The table lists the formation energy, density and band gap of 8 crystals of space group I-4 that contain tellurium, all calculated with PBEsol in SIESTA.

| crystal | formation energy (eV/atom) | density (g/cm³) | band gap (eV) |
|---|---|---|---|
| GaAuHg2Te4 | -0.120 | 7.686 | 0.00 |
| GaCuHg2Te4 | -0.176 | 7.183 | 0.00 |
| CdCu2GeTe4 | 0.002 | 6.036 | 0.00 |
| GaAgHg2Te4 | -0.172 | 7.113 | 0.00 |
| GaInCu2Te4 | -0.140 | 5.970 | 0.22 |
| LiGaHg2Te4 | -0.397 | 6.580 | 0.59 |
| Ga2HgTe4 | -0.307 | 6.521 | 0.77 |
| Zn5Te4Se | -0.326 | 5.544 | 1.25 |

The band gap and the density mostly move in opposite directions in this table. The tendency fails for LiGaHg2Te4 against CdCu2GeTe4: the band gap of LiGaHg2Te4 is larger (0.59 eV versus 0.00 eV), and still its density is higher (6.580 g/cm³ versus 6.036 g/cm³). The trend fails for Ga2HgTe4 and GaInCu2Te4 too. Here Ga2HgTe4 carries the larger band gap (0.77 eV against 0.22 eV), while the density of Ga2HgTe4, 6.521 g/cm³, is higher than the 5.970 g/cm³ of GaInCu2Te4. GaAuHg2Te4 has the highest density in the table, 7.686 g/cm³, and Zn5Te4Se has the lowest density, 5.544 g/cm³.